I ran PET-MAD-S 1.6 calculations in UPET on 13 crystals that contain gallium, and the table below collects their mean nearest-neighbour distance and density. The column for mean atomic mass is derived from each formula, not computed.

```
crystal             mean nearest-neighbour distance (Å)  density (g/cm³)  mean atomic mass (u)
LiGaMo2O8 (P-1)                                   1.800            4.237                  33.0
NaGaF4 (Cmcm)                                     1.954            3.626                  28.1
ScGaO3 (R3c)                                      1.956            5.074                  32.5
YGa5N6 (P3m1)                                     1.970            5.815                  43.5
AlGa2SbN2 (Cm)                                    2.075            5.723                  52.7
AlGaTeS2 (Pmm2)                                   2.347            3.709                  57.7
AlGa4SbP4 (Cm)                                    2.388            4.206                  55.2
AlGaAsP (Pmc2_1)                                  2.393            3.887                  50.7
Al2GaAs2P (P1)                                    2.411            3.822                  50.8
Al2Ga2InAs5 (Imm2)                                2.479            4.740                  68.3
GaIn2As3 (P6_3mc)                                 2.549            5.453                  87.4
Ga2TeSe (Pbcm)                                    2.691            5.391                  86.5
Ga3Cd5 (Pmmm)                                     2.977            7.823                  96.4
```

Crystals with a larger mean nearest-neighbour distance mostly have a higher mean atomic mass as well, though not in every case. I note an exception in Al2GaAs2P and AlGaTeS2. The mean nearest-neighbour distance is 2.411 Å for Al2GaAs2P and 2.347 Å for AlGaTeS2, and the mean atomic mass is 50.8 u and 57.7 u, so the mean atomic mass of Al2GaAs2P is lower. The tendency also fails for AlGaAsP and AlGa2SbN2. I get 2.393 Å and 2.075 Å for the mean nearest-neighbour distance, so AlGaAsP has the larger mean nearest-neighbour distance, but I get 50.7 u and 52.7 u for the mean atomic mass, so its mean atomic mass is lower. I find the largest mean nearest-neighbour distance for Ga3Cd5 (2.977 Å) and the smallest for LiGaMo2O8 (1.800 Å).